The table lists band gaps for 11 crystals of space group C2/m, calculated at the MS2 level with VASP. All crystal structures had been relaxed with r2SCAN prior to these calculations. Mean atomic masses derive from the chemical formulas, not from the calculations.

| crystal | band gap (eV) | mean atomic mass (u) |
|---|---|---|
| Si | 0.684 | 28.1 |
| YScBN3 | 0.585 | 31.1 |
| YScAlN3 | 0.602 | 33.8 |
| Zn2As2O7 | 2.263 | 35.7 |
| YScGaN3 | 0.930 | 40.9 |
| YScInN3 | 1.172 | 48.5 |
| NbP2 | 0.000 | 51.6 |
| HfMo3N4 | 0.000 | 65.3 |
| HfGeN2 | 0.000 | 69.8 |
| Zr2Hf2CN3 | 0.000 | 74.2 |
| HfW3N4 | 0.000 | 98.3 |

Where the mean atomic mass is higher, the band gap is usually smaller. YScInN3 and YScBN3 run against this trend. The mean atomic mass of YScInN3 is higher (48.5 u against 31.1 u), but its band gap is larger (1.172 eV against 0.585 eV).

Crystals that contain hafnium (4 in total) average 0.000 eV in band gap, the others 0.891 eV. The band gap grows monotonically down the group (YScBN3 0.585 eV, YScAlN3 0.602 eV, YScGaN3 0.930 eV, YScInN3 1.172 eV).